# Table of minimum direct gap, effective hole mass and effective electron mass across crystals of space group R3m

This memo covers 10 crystals of space group R3m. Their minimum direct gap, effective hole mass and effective electron mass come from PBEsol calculations run in VASP 6.6.1 and are given in the table that follows. Unlike the other columns, the mean atomic mass needs no calculation, since the formula alone determines it.

```
crystal,minimum direct gap (eV),mean atomic mass (u),hole mass (mₑ),electron mass (mₑ)
Cs2Tl2I3Cl3,0.93,116,0.7,0.24
In4CdP4Se,0.41,77,0.1,0.04
LiScTe2,1.82,77,1.1,2.55
Al3In4As4P3,0.44,67,0.1,0.06
Si5Ge9,0.55,57,0.1,0.25
AlCdPS,1.79,51,0.3,0.17
Y2AlInN4,1.27,47,0.6,0.36
YZnGaO4,2.45,41,1.6,0.34
Zn3Ga2O6,0.94,39,0.9,0.18
B5P3N2,1.09,17,0.3,0.41
```

Sorting by effective hole mass and by minimum direct gap gives broadly similar orders, since crystals with a larger effective hole mass tend to have a larger minimum direct gap. When Zn3Ga2O6 and AlCdPS are compared, the tendency is reversed: Zn3Ga2O6 has the larger effective hole mass, 0.9 mₑ against 0.3 mₑ, yet its minimum direct gap is smaller, 0.94 eV against 1.79 eV. The minimum direct gap spans a range from 0.41 eV for In4CdP4Se up to 2.45 eV for YZnGaO4.